# Crystals that contain magnesium: computed volume per atom, density and formation energy

Below are the volume per atom, density and formation energy of 17 crystals that contain magnesium. These were computed, not measured. We used r2SCAN as run in VASP. We did not calculate the mean atomic mass. We read it off the chemical formula. These were calculated crystals. The calculations did not show that all can be made, and some exist only on paper.

| crystal | volume per atom (Å³) | mean atomic mass (u) | density (g/cm³) | formation energy (eV/atom) |
|---|---|---|---|---|
| Mg2SeS (Fmmm) | 18.938 | 39.91 | 3.50 | -1.56 |
| Mg2ZnCdSeS3 (Cm) | 23.274 | 50.19 | 3.58 | -1.22 |
| Mg3Sb2As2P2 (Cmm2) | 26.721 | 58.69 | 3.65 | -0.18 |
| MgMnO2 (P3m1) | 12.636 | 27.81 | 3.65 | -2.39 |
| MgZn2CdS4 (P3m1) | 21.724 | 49.46 | 3.78 | -1.08 |
| MgSe (NiAs type) | 20.454 | 51.64 | 4.19 | -1.45 |
| Mg6TeSeO12 (R-3) | 10.592 | 27.22 | 4.27 | -2.28 |
| Mg2Co3O5 (Imm2) | 11.546 | 30.54 | 4.39 | -1.78 |
| MgZnSeS (P4/mmm) | 18.265 | 50.18 | 4.56 | -1.07 |
| Mg5HgO6 (P-6m2) | 12.359 | 34.84 | 4.68 | -2.41 |
| MgZn2Te3 (Imm2) | 30.229 | 89.64 | 4.92 | -0.72 |
| Mg2Zn3Cd2HgTe8 (Cm) | 32.281 | 105.69 | 5.44 | -0.63 |
| Mg3Hg3Te5Se (P3m1) | 33.420 | 115.97 | 5.76 | -0.65 |
| Mg2Cd3Hg3Te8 (P222) | 34.967 | 125.53 | 5.96 | -0.54 |
| Mg2ZnCd2Hg3Te8 (Cm) | 34.063 | 122.59 | 5.98 | -0.54 |
| Mg3Ir (P6_3/mmc) | 18.335 | 66.28 | 6.00 | -0.36 |
| Mg2PtSn (P6_3/mmc) | 19.439 | 90.60 | 7.74 | -0.61 |

Volume per atom and mean atomic mass tended to rise together. A larger volume per atom usually came with a higher mean atomic mass. An exception appeared with MgZn2CdS4. Its volume per atom of 21.724 Å³ exceeded the 18.335 Å³ of Mg3Ir. Its mean atomic mass of 49.46 u was nonetheless lower than that of Mg3Ir, which was 66.28 u.